This table contains calculated values of distance to the site's neighbours and change in volume per atom for 17 point defects in crystals that contain zinc. The calculations used rigid-ion Morse and were carried out in LAMMPS.

| crystal | crystal structure | defect | mean distance to neighbours (Å) | change in volume (%) |
|---|---|---|---|---|
| Mg3ZnGe2O8 | R-3m | Si-doped, cell of 28 atoms | 1.6345 | −1.58 |
| ZnSi2SnO7 | C2 | Ge-doped, cell of 33 atoms | 1.7202 | 0.94 |
| MgZnSnO4 | Imma | Ge-doped, cell of 28 atoms | 1.7297 | −2.48 |
| MgZnGe2O6 | R3 | Si-doped, cell of 40 atoms | 1.8425 | −0.87 |
| ZnGeO3 | R3c | Si-doped, cell of 40 atoms | 1.8628 | −0.81 |
| Zn2GeSnO6 | R3 | Si-doped, cell of 40 atoms | 1.8637 | −0.81 |
| MgZnSi2O6 | R3 | Ge-doped, cell of 40 atoms | 1.8727 | 0.92 |
| Zn2SiSnO6 | P2_1/c | Ge-doped, cell of 40 atoms | 1.8861 | 1.01 |
| Mg3Zn5O8 | Amm2 | 10% Ni | 1.9758 | 0.12 |
| ZnO | zinc blende | Co-doped, cell of 32 atoms | 1.9803 | 0.20 |
| MgZn2O3 | P6_3mc | Ni-doped, cell of 36 atoms | 1.9805 | 0.10 |
| MgZnO2 | R3m | Ni-doped, cell of 28 atoms | 1.9811 | 0.15 |
| Zn3CoO4 | Pm | Mg-doped, cell of 32 atoms | 1.9862 | 0.23 |
| ZnSiO3 | R-3 | 25% Sn | 2.0017 | 6.50 |
| Mg2Zn3O5 | R3m | 16.7% Mn | 2.0380 | 1.77 |
| MgZn3O4 | Cm | Mn-doped, cell of 48 atoms | 2.0648 | 0.71 |
| TiZn2O4 | P4_322 | Zr-doped, cell of 28 atoms | 2.0682 | 2.52 |

The data show a tendency for a larger change in volume per atom to go with a larger distance to the site's neighbours. Compare Ge-doped ZnSi2SnO7 (change in volume per atom 0.94 %, distance to the site's neighbours 1.7202 Å) with Ni-doped MgZn2O3 (change in volume per atom 0.10 %, distance to the site's neighbours 1.9805 Å). Here the crystal with the larger change in volume per atom has the smaller distance to the site's neighbours. The 4 crystals that contain tin have a mean distance to the site's neighbours of 1.7999 Å. The others have a mean of 1.9453 Å. The largest distance to the site's neighbours in the table belongs to Zr-doped TiZn2O4 (2.0682 Å), the smallest to Si-doped Mg3ZnGe2O8 (1.6345 Å).